For 8 crystals of space group P1 I calculated the volume per atom and density with PET-OMAD-S, running the calculations in UPET. The table lists the results. The column with the mean atomic mass comes from the formulas, not from the calculations.

| crystal | volume per atom (Å³) | mean atomic mass (u) | density (g/cm³) |
|---|---|---|---|
| Zn4Si2GeSnN8 | 11.268 | 38.8 | 5.720 |
| HfSi2Ge2SnN8 | 11.664 | 43.6 | 6.210 |
| Mg4SiGe2SnN8 | 12.006 | 31.3 | 4.333 |
| Zr3HfSe8 | 22.365 | 90.3 | 6.707 |
| Na6AsPSe4S4 | 22.625 | 43.0 | 3.156 |
| AlGaInSb3 | 30.591 | 96.1 | 5.218 |
| Mg2ZnCdTe4 | 32.177 | 92.1 | 4.753 |
| Cs8Mg4Sb3AsI4 | 44.590 | 105.4 | 3.926 |

The volume per atom is largest for Cs8Mg4Sb3AsI4, at 44.590 Å³, and smallest for Zn4Si2GeSnN8, at 11.268 Å³. I see a tendency for crystals with a larger volume per atom to have a higher mean atomic mass too, with some exceptions. Mg4SiGe2SnN8 has a larger volume per atom than Zn4Si2GeSnN8 (12.006 Å³ against 11.268 Å³), yet its mean atomic mass is lower (31.3 u against 38.8 u). The 3 crystals that contain germanium have a mean volume per atom of 11.646 Å³, the others one of 30.470 Å³.